This table gives the change in volume per atom and distance to the site's neighbours of 10 iodine-doped crystals, as obtained from LDA calculations carried out in CP2K 2026.2.

```
crystal,crystal structure,defect,change in volume (%),mean distance to neighbours (Å)
Ti2Se3S,P3m1,"I-doped, cell of 24 atoms",3.789,2.762
GeSb2Te3Se,Pm,"I-doped, cell of 28 atoms",2.369,3.008
Sb2Te3,R-3m,"I-doped, cell of 35 atoms",0.702,3.213
GeSb2Te3S,R3m,"I-doped, cell of 28 atoms",3.358,3.087
GeBi2Sb2Te7,P-3m1,"I-doped, cell of 36 atoms",1.044,3.208
GeBi3SbTe7,P3m1,"I-doped, cell of 36 atoms",0.762,3.221
TeSe,P3_221,"I-doped, +1.6% biaxial strain in the (0001) plane, cell of 24 atoms",1.200,3.061
GeBi2Te2Se2,R3m,"I-doped, cell of 28 atoms",2.048,3.249
SbTe,P-3m1,"I-doped, cell of 36 atoms",0.729,3.345
ZnCdSeS,R3m,"I-doped, cell of 28 atoms",3.879,2.841
```

In most cases, a larger distance to the site's neighbours goes together with a smaller change in volume per atom. A comparison of I-doped GeBi2Te2Se2 with I-doped Sb2Te3 runs against this tendency: I-doped GeBi2Te2Se2 has a larger distance to the site's neighbours (3.249 Å against 3.213 Å), and yet its change in volume per atom, 2.048 %, is larger than the 0.702 % of I-doped Sb2Te3. At the two ends of the range in change in volume per atom are I-doped ZnCdSeS, with 3.879 %, and I-doped Sb2Te3, with 0.702 %. Averaged over the 3 crystals that contain sulfur, the change in volume per atom is 3.675 %. For the others, the mean is 1.265 %.